### Crystals of space group Amm2 that contain arsenic: band gap, lattice parameter a and lattice parameter b

This table covers band gap, lattice parameter a and lattice parameter b for 11 crystals of space group Amm2 that contain arsenic. The numbers come from calculations. They were run in the unnamed code with r2SCAN+D3(BJ)-ATM. The atomic mass values are not results of the calculations. They follow from the composition in the formula.

```
crystal     band gap (eV)  mean atomic mass (u)  a (Å)   b (Å)
In4SbAs2P             0.0                    95   4.34  8.7096
GaIn3BiAs3            0.0                   106   4.33  8.7005
Ga3InSb3As            0.0                    96   4.32  8.6505
GaIn3SbAs3            0.0                    95   4.31  8.6277
GaIn3As3P             0.4                    84   4.19  8.3831
AlGa2InAs4            0.9                    73   4.07  8.1396
Al4SbAs2P             1.1                    51   4.05  8.1177
Ga4SbAs2P             0.2                    73   4.04  8.0883
GaAl3As4              1.6                    56   4.00  7.9990
Ga3InAsP3             1.4                    61   3.95  7.9223
Ga3InAsN3             0.0                    55   3.44  7.0000
```

In4SbAs2P has the largest lattice parameter b in the table, at 8.7096 Å. Ga3InAsN3 has the smallest, at 7.0000 Å. The order by lattice parameter a and the order by lattice parameter b match exactly. Here the lattice parameter b goes up and down: Al4SbAs2P 8.1177 Å, Ga4SbAs2P 8.0883 Å, In4SbAs2P 8.7096 Å. The only change is one element, going down its group.